# Calculated band gaps for crystals that contain sulfur

The table lists the band gaps of 8 crystals that contain sulfur, calculated with PBE in FLEUR. All structures used here were relaxed beforehand with PBEsol. No calculation enters the mean atomic mass, which is fixed by the chemical formula.

```
crystal    structure  band gap (eV)  mean atomic mass (u)
Ca2SO         P4/mmm          2.272                 32.05
CuSbS2          R-3m          0.000                 62.36
NaHS          P2_1/m          3.293                 18.69
BePbSeS          R3m          0.850                 81.81
ZnHg2Te2S       Imm2          0.000                125.64
AlGaCdS4         I-4          2.478                 48.19
Mg3Te2S         P3m1          1.715                 60.03
TiS2        fluorite          0.000                 37.33
```

Crystals with a larger band gap tend to have a lower mean atomic mass. The trend does not hold for BePbSeS and TiS2. Although the band gap of BePbSeS is larger (0.850 eV compared with 0.000 eV), its mean atomic mass is higher, at 81.81 u against 37.33 u.

Calculations with PBE usually underestimate band gaps relative to measurement.